**Computed density of states near the Fermi level and volume per atom across crystals that contain indium**

Here we compare density of states near the Fermi level and volume per atom for 11 crystals that contain indium. The values come from calculations with PBEsol, run in the unnamed plane-wave code. Mean atomic mass needs no calculation. The formula alone gives it.

```
crystal	structure	DOS within 0.2 eV of the Fermi level (states/eV per atom)	mean atomic mass (u)	volume per atom (Å³)
InBN2	P-3m1	0.233	38.4	12.696
Ga3InN	Pm-3m	0.461	67.6	16.729
In2PN	P3m1	0.129	68.7	20.120
InS	rock salt	0.486	73.4	21.792
InNiCu	P3m1	0.520	79.0	14.579
In2Co3Te2	R-3m	0.947	94.5	18.188
In2Co3Pd3Sn2	Pmm2	0.889	96.3	16.851
In4Ni	I4/mmm	0.449	103.6	21.086
In5Sn	C2	0.474	115.5	25.828
InAuSe2	R-3m	0.508	117.4	21.564
In3AgAu	C2	0.399	129.9	22.113
```

In5Sn has the largest volume per atom in the table, at 25.828 Å³. InBN2 has the smallest volume per atom, at 12.696 Å³. In most cases, the volume per atom is larger when the mean atomic mass is higher. This is a tendency, not a law.

Not every crystal fits. In2Co3Pd3Sn2 has a higher mean atomic mass than InS (96.3 u against 73.4 u), but a smaller volume per atom (16.851 Å³ against 21.792 Å³). Of the crystals listed, 3 contain nitrogen. On average their volume per atom is 16.515 Å³, against 20.250 Å³ for the rest.